The table lists the work function and density of states near the Fermi level of 15 films that contain zirconium, calculated with LDA in SIESTA. Structural relaxation had been carried out with PBEsol before the present calculations.

```
crystal          crystal structure    film  work function (eV)  DOS within 0.2 eV of the Fermi level (states/eV per atom)
ZrHfN2(110)                 P4/mmm   6.8 Å                2.44                                                       0.32
ZrN(110)                 rock salt   9.7 Å                2.59                                                       0.33
ZrTiC2(11-20)                 R-3m   9.6 Å                3.39                                                       0.37
Zr3CN2(010)                   Immm   4.6 Å                2.57                                                       0.40
Zr2HfN3(10-10)               P-3m1   8.3 Å                3.56                                                       0.48
Zr2VN3(010)                   Immm   8.9 Å                2.80                                                       0.54
ZrHf2Ti2N5(010)               Imm2   4.4 Å                2.51                                                       0.56
ZrTiSi2Ge2(100)                 C2   6.5 Å                4.12                                                       0.57
ZrMoN2(11-20)                P-6m2   7.4 Å                3.58                                                       0.60
ZrVP(001)                     Pnma  15.6 Å                3.58                                                       0.67
ZrSi(010)                     Cmcm  14.8 Å                3.15                                                       0.70
ZrTiSi2(010)                Pmc2_1  10.3 Å                3.66                                                       0.72
ZrAlCu2(110)               Heusler   4.4 Å                4.27                                                       0.76
Zr2Si(101)                  I4/mcm  10.3 Å                3.14                                                       0.78
ZrTiSi4(010)                  Amm2   3.6 Å                4.29                                                       1.00
```

A higher density of states near the Fermi level is, in most cases, accompanied by a larger work function. Zr2Si(101) departs from this trend. Its density of states near the Fermi level is higher than that of ZrTiSi2Ge2(100) (0.78 states/eV per atom against 0.57 states/eV per atom), yet its work function is smaller (3.14 eV against 4.12 eV). The mean density of states near the Fermi level is 0.75 states/eV per atom among the 5 crystals that contain silicon and 0.50 states/eV per atom among the rest.